Crystals that contain tin and their calculated maximum atomic spin moment and density of states near the Fermi level

The table below gives the maximum atomic spin moment and density of states near the Fermi level of 18 crystals that contain tin. I calculated all values with LDA in VASP 6.6.1. The crystal structures were relaxed beforehand with a different method, PBEsol.

| crystal | structure | max. spin moment of an atom (μB) | DOS within 0.2 eV of the Fermi level (states/eV per atom) |
|---|---|---|---|
| CuSnF6 | R-3 | 0.757 | 0.53 |
| Co3NiSiSn | P3m1 | 0.000 | 1.00 |
| Co3Sn2S2 | R-3m | 0.242 | 0.61 |
| Mn6GaSn | P-6m2 | 1.215 | 1.50 |
| V2SnPbH2 | Pmm2 | 0.010 | 0.94 |
| Co2CuAg3Sn2 | P-4m2 | 0.211 | 0.74 |
| V3Mn3Sn2 | Pm | 1.331 | 1.00 |
| Co3Cu3Sn2 | R-3m | 1.367 | 1.11 |
| CrSn2 | P6_422 | 2.263 | 0.89 |
| Co2CuAg3Sn2 | Amm2 | 0.978 | 0.85 |
| Co3Ag3Sn2 | R-3m | 1.371 | 1.26 |
| MnNi2Sn | Heusler | 3.283 | 0.70 |
| VSn2SbO6 | Pmm2 | 0.626 | 0.29 |
| Co2AgSn | Pmm2 | 1.104 | 1.32 |
| MnSn2 | I4/mcm | 1.992 | 0.61 |
| MnRh2Sn | Heusler | 3.621 | 0.58 |
| Mn3Sn | P6_3/mmc | 1.413 | 1.51 |
| Fe3Sn | P6_3/mmc | 2.073 | 0.79 |

Mn3Sn has the highest density of states near the Fermi level in the table, at 1.51 states/eV per atom, while VSn2SbO6 has the lowest, at 0.29 states/eV per atom. No clear trend links the densities of states near the Fermi level in the table to the maximum atomic spin moments.